This memo covers 21 crystals of two elements. For each one the table gives the Fermi velocity, volume per atom and formation energy, calculated with LDA in Quantum ESPRESSO.

| crystal | mean Fermi velocity (×10⁵ m/s) | volume per atom (Å³) | formation energy (eV/atom) |
|---|---|---|---|
| BeNi (CsCl type) | 4.3 | 8.35 | -0.498 |
| WC (rock salt) | 7.4 | 10.08 | 0.189 |
| CoSi (C2/m) | 2.4 | 10.32 | -0.651 |
| GaRu (CsCl type) | 5.0 | 13.04 | -0.302 |
| ScNi (CsCl type) | 6.0 | 14.62 | -0.525 |
| TaPd2 (Immm) | 5.5 | 14.92 | -0.510 |
| TiAl3 (I4/mmm) | 4.7 | 15.13 | -0.428 |
| AlW (Cmme) | 5.0 | 15.22 | 0.087 |
| TaPd (P4/mmm) | 5.4 | 15.39 | -0.346 |
| NbP (rock salt) | 6.9 | 15.56 | -0.709 |
| AgW (Cmme) | 6.1 | 15.74 | 0.305 |
| ZnAu3 (R-3m) | 10.4 | 15.80 | -0.093 |
| Al2Ir (P4/mmm) | 8.6 | 16.48 | -0.649 |
| GaSi (rock salt) | 13.6 | 16.74 | 0.263 |
| NbS (P6_3/mmc) | 3.8 | 18.06 | -0.691 |
| CuHg3 (Cu3Au type) | 11.2 | 18.29 | 0.184 |
| YSi (Cmcm) | 4.3 | 20.57 | -0.939 |
| RhTe2 (CdI2 type) | 6.6 | 23.05 | -0.355 |
| BaSi2 (P6/mmm) | 5.7 | 23.66 | -0.426 |
| SnP (P-3m1) | 5.0 | 24.12 | -0.002 |
| LaAu (CsCl type) | 5.9 | 24.89 | -0.733 |

Within this table, the volume per atom does not follow the Fermi velocity in either direction. A close match in Fermi velocity does not mean a close match in volume per atom. ScNi (6.0 ×10⁵ m/s) and LaAu (5.9 ×10⁵ m/s) show this, with volumes per atom of 14.62 Å³ and 24.89 Å³. The volume per atom ranges from 8.35 Å³ for BeNi to 24.89 Å³ for LaAu.